We take 6 crystals that contain potassium and compare their formation energy, density, volume per atom and lattice thermal conductivity at 300 K, calculated with PET-MAD-S 1.6 using UPET 0.3.1.

\begin{tabular}{lrrrr}
\hline
crystal & formation energy (eV/atom) & density (g/cm³) & volume per atom (Å³) & lattice thermal conductivity at 300 K (W/(m K)) \\
\hline
KLaTe2 (R-3m) & -1.803 & 4.606 & 39.0 & 2.4 \\
KYTe2 (R-3m) & -1.709 & 4.466 & 35.6 & 3.2 \\
KSnAs (P6\_3mc) & -0.510 & 4.097 & 31.4 & 3.3 \\
KZnF3 (cubic perovskite) & -2.862 & 4.058 & 13.2 & 3.5 \\
KMgF3 (cubic perovskite) & -3.605 & 3.183 & 12.6 & 7.9 \\
K2Mg2SbP (P4mm) & -0.768 & 2.742 & 28.2 & 3.2 \\
\hline
\end{tabular}

As the volume per atom goes up, the lattice thermal conductivity at 300 K mostly goes down. The trend fails for KSnAs and K2Mg2SbP. KSnAs leads in volume per atom, 31.4 Å³ to 28.2 Å³, and yet its lattice thermal conductivity at 300 K of 3.3 W/(m K) is higher than the 3.2 W/(m K) of K2Mg2SbP.